# Computed volume per atom, elastic constant C13, elastic constant C44 and elastic constant C33 of selected crystals of three elements

For 10 crystals of three elements, volume per atom, elastic constant C13, elastic constant C44 and elastic constant C33 were computed at the PET-OMat-S level using UPET 0.3.1 and are summarized in the table.

```
crystal          volume per atom (Å³)  C13 (GPa)  C44 (GPa)  C33 (GPa)
K3NbSe4 (R3c)                   33.96        8.7        7.5         24
Li4AsCl (R-3m)                  19.64        3.6        8.5         32
CaIn2Si2 (P4mm)                 28.47       27.2       15.6         68
LaMg2Pd9 (R-3m)                 18.05       78.9       16.7        199
InAlSb2 (R3m)                   33.25       24.0       19.0         82
ScTlSe2 (R-3m)                  26.58       27.8       25.0         79
Si7Ge2Pb (R3m)                  22.77       36.4       30.0        139
FeCo3Ni (R3m)                   11.00       81.1       62.4        347
TaNbC (P-3m1)                   14.13      132.9       74.5        419
CoPdB2 (I-4m2)                   9.22      205.6       94.6        257
```

K3NbSe4 has the largest volume per atom in the table (33.96 Å³), and CoPdB2 has the smallest volume per atom (9.22 Å³). In most cases the volume per atom is smaller where the elastic constant C13 is higher. For CaIn2Si2 and Li4AsCl the trend does not hold: CaIn2Si2 has the higher elastic constant C13 (27.2 GPa, 3.6 GPa for Li4AsCl), and its volume per atom of 28.47 Å³ is larger than the 19.64 Å³ of Li4AsCl.